## Calculated density of states near the Fermi level, mean nearest-neighbour distance and surface energy for films with (10-10) faces

For 18 films with (10-10) faces, the table gives the density of states near the Fermi level, mean nearest-neighbour distance and surface energy as calculated with PBEsol. The calculations were run in the unnamed plane-wave code.

| crystal | crystal structure | film | DOS within 0.2 eV of the Fermi level (states/eV per atom) | mean nearest-neighbour distance (Å) | surface energy (J/m²) |
|---|---|---|---|---|---|
| PdPt2Sn6(10-10) | P-3m1 | 15.7 Å | 0.47 | 2.7347 | 0.88 |
| NbS(10-10) | NiAs type | 11.3 Å | 0.64 | 2.4331 | 1.08 |
| Zn2Al7(10-10) | P-31m | 4.2 Å | 0.45 | 2.7784 | 1.09 |
| Zn5Au(10-10) | P-62m | 4.1 Å | 0.39 | 2.5600 | 1.12 |
| Ti3Nb3Bi2(10-10) | R32 | 8.7 Å | 1.09 | 2.6941 | 1.62 |
| Pd2Si(10-10) | P-62m | 22.4 Å | 0.21 | 2.4332 | 1.71 |
| Al2Ru(10-10) | CdI2 type | 9.9 Å | 0.61 | 2.4938 | 1.77 |
| HfN(10-10) | NiAs type | 5.4 Å | 0.34 | 2.1641 | 2.29 |
| Nb2Al3Ni(10-10) | P6_3/mmc | 13.3 Å | 0.57 | 2.5526 | 2.31 |
| Ti3Al2Mo(10-10) | P-3m1 | 15.4 Å | 0.68 | 2.6583 | 2.44 |
| HfGaNi(10-10) | P-62m | 5.9 Å | 1.04 | 2.5137 | 2.47 |
| ZrMn2(10-10) | P6_3/mmc | 4.2 Å | 1.39 | 2.4466 | 2.60 |
| Ru2B3(10-10) | P6_3/mmc | 7.5 Å | 0.38 | 1.9916 | 2.87 |
| Ru(10-10) | hcp | 11.6 Å | 1.15 | 2.6089 | 3.42 |
| Mo2C(10-10) | P-31m | 13.5 Å | 0.73 | 2.0661 | 3.42 |
| Ta2NbN3(10-10) | P-62c | 4.5 Å | 0.91 | 2.0016 | 3.53 |
| TaVC2(10-10) | R-3m | 5.3 Å | 0.49 | 1.9591 | 3.64 |
| WB3(10-10) | R-3m | 4.5 Å | 0.36 | 1.7938 | 3.77 |

As a rule, a higher surface energy goes with a smaller mean nearest-neighbour distance in this table, with some exceptions. Compare Ti3Al2Mo(10-10) and NbS(10-10): the surface energy is higher for Ti3Al2Mo(10-10) (2.44 J/m², against 1.08 J/m²), but the mean nearest-neighbour distance is larger (2.6583 Å, against 2.4331 Å). Ru(10-10) and HfN(10-10) go against the tendency as well: Ru(10-10) has the higher surface energy (3.42 J/m² against 2.29 J/m²), yet its mean nearest-neighbour distance of 2.6089 Å is larger than the 2.1641 Å of HfN(10-10). Of all the crystals here, Zn2Al7(10-10) has the largest mean nearest-neighbour distance (2.7784 Å), while WB3(10-10) has the smallest (1.7938 Å).